### Calculated formation energy, volume per atom and density for crystals of space group I-4m2 that contain arsenic

I ran PET-OMat-S calculations in UPET for 15 crystals of space group I-4m2 that contain arsenic. The table gives their formation energy, volume per atom and density. Unlike the other columns, the mean atomic mass is fixed by the formula.

| crystal | formation energy (eV/atom) | mean atomic mass (u) | volume per atom (Å³) | density (g/cm³) |
|---|---|---|---|---|
| Al2BAsP2 | -0.25 | 33.6 | 18.3 | 3.041 |
| Ga2BAsP2 | -0.15 | 47.9 | 18.3 | 4.345 |
| AlGa4As3P2 | -0.39 | 59.3 | 22.5 | 4.366 |
| Al3Ga2As4N | -0.41 | 53.4 | 20.2 | 4.392 |
| Ga3AsP2 | -0.38 | 57.7 | 21.8 | 4.393 |
| AlSb2As3 | 0.10 | 82.5 | 29.7 | 4.617 |
| In2BAsP2 | 0.09 | 62.9 | 21.5 | 4.848 |
| KFeNiAs2 | -0.37 | 60.7 | 19.9 | 5.071 |
| In3As2P | -0.23 | 87.5 | 28.6 | 5.091 |
| KMnRuAs2 | -0.38 | 69.0 | 21.6 | 5.294 |
| In3Sb2As | -0.14 | 110.5 | 34.2 | 5.372 |
| B3Sb2As | 0.30 | 58.5 | 16.9 | 5.752 |
| BaFeCuAs2 | -0.48 | 81.3 | 21.1 | 6.387 |
| CaCoPdAs2 | -0.59 | 71.1 | 18.2 | 6.500 |
| BaCoCuAs2 | -0.50 | 81.9 | 20.8 | 6.543 |

BaCoCuAs2 comes out with the highest density, 6.543 g/cm³. At the other end is Al2BAsP2, with 3.041 g/cm³. Crystals with a higher density mostly have a higher mean atomic mass as well. It is a tendency, not a strict rule. B3Sb2As is one case that doesn't fit. Its density of 5.752 g/cm³ is higher than the 4.617 g/cm³ of AlSb2As3. Its mean atomic mass of 58.5 u is lower than the 82.5 u of AlSb2As3. Why is AlSb2As3 less dense than B3Sb2As, although its atoms are heavier? The volume per atom explains it fully. For AlSb2As3 it is 29.7 Å³, and for B3Sb2As it is 16.9 Å³. Density is mean atomic mass over volume per atom, so the larger volume more than offsets the larger mass. Only one element changes along Al2BAsP2 3.041 g/cm³, Ga2BAsP2 4.345 g/cm³, In2BAsP2 4.848 g/cm³, going down a group. The density rises at each step. The mean density is 4.104 g/cm³ for the 4 crystals that contain aluminium. It is 5.418 g/cm³ for all others. The density hardly differs between KMnRuAs2 and In3Sb2As (5.294 g/cm³ and 5.372 g/cm³). The mean atomic mass does: 69.0 u for KMnRuAs2, 110.5 u for In3Sb2As.